Crystals of space group P3m1 compared by density of states near the Fermi level and formation energy

Take 9 crystals of space group P3m1. Their density of states near the Fermi level and formation energy were worked out with AM05 in SIESTA, and that is what the table shows. Keep in mind that the mean atomic mass is fixed by the formula and isn't calculated.

| crystal | DOS within 0.2 eV of the Fermi level (states/eV per atom) | mean atomic mass (u) | formation energy (eV/atom) |
|---|---|---|---|
| Ni2AgRh | 1.53 | 82 | 0.234 |
| Ta3MoN2 | 0.48 | 111 | -0.852 |
| TiNbCN | 0.45 | 42 | -0.963 |
| Ta3VN2 | 0.45 | 104 | -1.043 |
| GaBSbAs | 0.42 | 69 | 0.215 |
| TiTa3N2 | 0.41 | 103 | -1.200 |
| AlAsN2 | 0.31 | 32 | -0.312 |
| NbMoCN | 0.29 | 54 | -0.612 |
| VSiC2 | 0.24 | 26 | 0.029 |

There is a tendency here: where the mean atomic mass is higher, the density of states near the Fermi level is usually higher too. Compare TiTa3N2 with TiNbCN. The mean atomic mass is higher for TiTa3N2 (103 u against 42 u), but the density of states near the Fermi level of TiTa3N2 is lower (0.41 states/eV per atom against 0.45 states/eV per atom). Of all the crystals here, the density of states near the Fermi level is highest for Ni2AgRh (1.53 states/eV per atom) and lowest for VSiC2 (0.24 states/eV per atom).